Density of states near the Fermi level, Fermi velocity, mean nearest-neighbour distance and density, computed for crystals that contain ruthenium

The following table gives density of states near the Fermi level, Fermi velocity, mean nearest-neighbour distance and density for 6 crystals that contain ruthenium, as calculated by VASP at the r2SCAN+SOC level.

| crystal | structure | DOS within 0.2 eV of the Fermi level (states/eV per atom) | mean Fermi velocity (×10⁵ m/s) | mean nearest-neighbour distance (Å) | density (g/cm³) |
|---|---|---|---|---|---|
| Al2CuRu | P4/mmm | 0.28 | 6.98 | 2.566 | 6.91 |
| AlRu | CsCl type | 0.75 | 5.72 | 2.585 | 8.00 |
| PtRu | CsCl type | 1.48 | 3.57 | 2.678 | 16.63 |
| AgRu | CsCl type | 1.51 | 3.50 | 2.710 | 11.32 |
| Nb2CuRu | P4/mmm | 0.74 | 3.20 | 2.734 | 9.32 |
| ScRu | CsCl type | 0.85 | 5.50 | 2.773 | 7.39 |

- Density ranges from 6.91 g/cm³ for Al2CuRu to 16.63 g/cm³ for PtRu.
- Crystals with a higher density tend to have a higher density of states near the Fermi level.
- The tendency does not hold for Nb2CuRu compared with ScRu. Although Nb2CuRu has the higher density (9.32 g/cm³, against 7.39 g/cm³ for ScRu), its density of states near the Fermi level of 0.74 states/eV per atom is lower than the 0.85 states/eV per atom of ScRu.